Point defects in crystals that contain tantalum: distance to the site's neighbours and change in volume per atom

The distance to the site's neighbours and change in volume per atom in this table came from PBEsol calculations run in VASP 6.6.1, one for each of the 17 point defects in crystals that contain tantalum.

```
crystal,crystal structure,defect,mean distance to neighbours (Å),change in volume (%)
YTaO4,C2/c,"Zr-doped, cell of 24 atoms",2.24,-2.397
Ta3Nb2C5,C2/m,16.7% W,2.20,-0.713
TaNb3As2P2,Cm,25% S,2.52,-0.328
TaRu,R-3m,"Nb-doped, cell of 32 atoms",2.82,-0.067
BaTaO3,cubic perovskite,12.5% Nb,2.06,0.052
Ta,bcc,"Mg-doped, cell of 32 atoms",2.88,0.170
Hf2Ta3C5,R-3m,6.67% O,2.36,0.173
TaSi2,P6_222,5.56% Ga,2.85,0.628
Ta3Nb3Sn2,Pmm2,8.33% Zr,3.08,0.741
TaN,P-62m,"B-doped, cell of 36 atoms",2.16,0.808
Ta2O5,Pmmn,5% F,2.19,0.882
Ta3Sn,Pm-3n,8.33% Hf,3.08,1.100
LiTaO3,Cmcm,8.33% F,2.19,1.672
Hf2TaNbC4,P2/m,25% B,2.29,2.323
TaNb2VN4,Pmm2,"Pb-doped, cell of 32 atoms",2.36,2.561
K2TaNbO6,Amm2,"Cl-doped, cell of 30 atoms",2.46,3.467
Ti3TaSi4,Pmmm,12.5% Sn,2.85,4.576
```

We grouped together the 5 crystals that contain oxygen. Their distance to the site's neighbours averaged 2.23 Å, while the other crystals averaged 2.62 Å. The changes in volume per atom and distances to the site's neighbours in the table did not line up in any clear way.